Formation energy and density of states near the Fermi level for a set of crystals that contain vanadium

For 12 crystals that contain vanadium, the formation energy and density of states near the Fermi level were calculated with PBEsol using GPAW. The values are given below.

\begin{tabular}{lrrr}
\hline
crystal & structure & formation energy (eV/atom) & DOS within 0.2 eV of the Fermi level (states/eV per atom) \\
\hline
LuVHg & I4mm & 0.03 & 0.997 \\
V2MnRu & P4/mmm & -0.29 & 0.801 \\
V2SiGe & Pmmm & -0.26 & 0.704 \\
VAgS2 & R3m & -0.59 & 0.488 \\
V6NiSn & Pm-3 & -0.07 & 1.711 \\
Sc2V2CuIr & P4/mmm & -0.16 & 0.817 \\
Nb4VC2N3 & P-6m2 & -0.89 & 0.495 \\
V2SeS & C2/m & -0.83 & 0.990 \\
VCo4Ru5 & P4/mmm & 0.21 & 1.361 \\
VCo3Ni2SiGe2 & Pm & -0.28 & 0.899 \\
Zr5VC4 & P-3m1 & -0.65 & 0.318 \\
Ti2VC3 & Immm & -0.77 & 0.331 \\
\hline
\end{tabular}

The highest density of states near the Fermi level in the table is found for V6NiSn (1.711 states/eV per atom), and the lowest density of states near the Fermi level for Zr5VC4 (0.318 states/eV per atom). Where a crystal has a higher formation energy than another, its density of states near the Fermi level is in most cases higher as well.

An exception is found for V2SiGe and V2SeS: V2SiGe has the higher formation energy of the two (-0.26 eV/atom against -0.83 eV/atom), yet its density of states near the Fermi level is lower (0.704 states/eV per atom against 0.990 states/eV per atom). A further exception is found for Zr5VC4 and Nb4VC2N3: Zr5VC4 has the higher formation energy of the two (-0.65 eV/atom against -0.89 eV/atom), yet its density of states near the Fermi level is lower (0.318 states/eV per atom against 0.495 states/eV per atom). When only the 3 crystals that contain carbon are considered, the mean density of states near the Fermi level is 0.381 states/eV per atom. The rest average 0.974 states/eV per atom.